### Crystals that contain carbon, calculated density and volume per atom

The table lists density and volume per atom for 8 crystals that contain carbon, calculated with PBE in GPAW.

```
crystal,density (g/cm³),volume per atom (Å³)
Ta3Nb3C4 (P3m1),11.16,12.9
Cd3Si3B2C2 (P-6m2),5.27,14.7
ZrHf7C8 (C2/m),11.76,12.7
Si2Ge3C (P3m1),4.19,18.9
Si5C (I-4m2),2.52,16.8
ZrSi5C6 (P3m1),3.66,11.5
Ge2Se6C (C222),3.76,30.9
CO2 (P3_121),3.31,7.4
```

Ge2Se6C has the largest volume per atom at 30.9 Å³. CO2 has the smallest volume per atom at 7.4 Å³. Density and volume per atom are not clearly related here. Density follows from two numbers: mean atomic mass and volume per atom. Their ratio, in u per Å³, times 1.6605 is the density in g/cm³.